Table of maximum atomic spin moments for crystals of space group C2/m that contain oxygen

My calculations with r2SCAN in VASP gave the maximum atomic spin moments of the 18 crystals of space group C2/m that contain oxygen shown in the table. All structures were taken from an earlier relaxation with PBE+U. The column with the mean atomic mass only depends on the formula, so it is not a calculated result.

| crystal | mean atomic mass (u) | max. spin moment of an atom (μB) |
|---|---|---|
| Li3MnFe2O6 | 23.6 | 4.1 |
| Na2V4O9 | 26.2 | 1.1 |
| Li3CrNi4O8 | 27.2 | 2.4 |
| RbVS2O8 | 27.4 | 1.8 |
| Na4FeNi2O6 | 27.8 | 2.7 |
| Li3Ni4CuO8 | 27.9 | 1.5 |
| Ti2Fe2O7 | 29.0 | 4.1 |
| Sr2FeP2O8 | 32.4 | 3.7 |
| V4Co3AgO12 | 34.0 | 2.5 |
| Na2Nb4Fe2O13 | 35.1 | 3.7 |
| Mn5Co2SbO12 | 35.3 | 3.9 |
| Li3Fe2BiO6 | 36.5 | 4.1 |
| RbVMo2O8 | 38.0 | 1.8 |
| Cs3Mn8O17 | 39.7 | 3.2 |
| Mn4TlSbO9 | 46.0 | 3.9 |
| LiNi2BiO4 | 49.7 | 1.6 |
| Ba2In2FeO6 | 59.6 | 3.5 |
| VCoPb2O6 | 62.0 | 2.9 |

The mean atomic mass and the maximum atomic spin moment do not seem to be related in any clear way here. Na4FeNi2O6 and Li3Ni4CuO8 have nearly the same mean atomic mass (27.8 u and 27.9 u), but their maximum atomic spin moments are clearly different, at 2.7 μB and 1.5 μB.